For 10 crystals that contain bismuth, the density, formation energy and volume per atom were calculated with LDA, using VASP, and are collected in the table below.

| crystal | structure | density (g/cm³) | formation energy (eV/atom) | volume per atom (Å³) |
|---|---|---|---|---|
| La2RuBiO6 | Fm-3m | 8.09 | -2.187 | 14.0 |
| AgBiSe2 | R3m | 6.85 | -0.049 | 28.8 |
| Ba4BiSb | I4mm | 5.94 | -0.863 | 41.0 |
| GeBi2Te2Se2 | Imm2 | 7.30 | -0.115 | 29.4 |
| ScPb2BiO6 | P4/mmm | 9.17 | -1.890 | 13.8 |
| TaPb2BiO6 | P4/mmm | 10.21 | -1.798 | 14.6 |
| ScGeBiTe4 | I-4m2 | 6.59 | -0.406 | 30.1 |
| K2TaBiS6 | P4/mmm | 4.38 | -0.670 | 25.0 |
| Bi2SO2 | I4/mmm | 9.43 | -1.245 | 17.0 |
| BaNaZrBiO6 | F-43m | 6.57 | -2.548 | 14.1 |

- The volume per atom ranges from 13.8 Å³ for ScPb2BiO6 to 41.0 Å³ for Ba4BiSb.
- There is a general trend in the table. When the volume per atom is larger, the formation energy is in most cases higher as well.
- An exception can be seen in Ba4BiSb and AgBiSe2. With a volume per atom of 41.0 Å³ against 28.8 Å³, Ba4BiSb has the larger volume per atom, and still its formation energy is lower: -0.863 eV/atom against -0.049 eV/atom for AgBiSe2.
- A mean volume per atom of 14.7 Å³ is found for the 5 crystals that contain oxygen, against 30.9 Å³ for the remaining ones.